The table below lists the density, mean nearest-neighbour distance, bulk modulus and Grüneisen parameter of 9 crystals of space group P-43m, all calculated with PBEsol in Quantum ESPRESSO.

| crystal | density (g/cm³) | mean nearest-neighbour distance (Å) | bulk modulus (GPa) | Grüneisen parameter at 300 K |
|---|---|---|---|---|
| Li4Al4Si3Ge | 2.355 | 2.5534 | 64 | 1.1 |
| In3BAs4 | 5.698 | 2.3300 | 68 | 0.7 |
| GaAl3As4 | 4.090 | 2.4572 | 72 | 0.6 |
| AlIn3P4 | 4.290 | 2.4428 | 72 | 0.6 |
| Zn3CdS4 | 4.431 | 2.3511 | 75 | 0.7 |
| Al3BP4 | 2.491 | 2.1603 | 100 | 0.6 |
| Al4P3N | 2.570 | 2.1212 | 104 | 0.6 |
| Si7C | 2.524 | 2.1206 | 110 | 0.4 |
| AlB3P4 | 2.784 | 2.0492 | 136 | 0.7 |

AlB3P4 has the highest bulk modulus in the table, at 136 GPa, and Li4Al4Si3Ge the lowest, at 64 GPa. A larger mean nearest-neighbour distance mostly comes with a lower bulk modulus. Not every crystal fits. GaAl3As4 has a mean nearest-neighbour distance of 2.4572 Å and In3BAs4 one of 2.3300 Å, so the mean nearest-neighbour distance of GaAl3As4 is larger. Yet the bulk modulus of GaAl3As4 is higher: 72 GPa against 68 GPa. The 4 crystals that contain phosphorus have a mean bulk modulus of 103 GPa, compared with 78 GPa for the rest.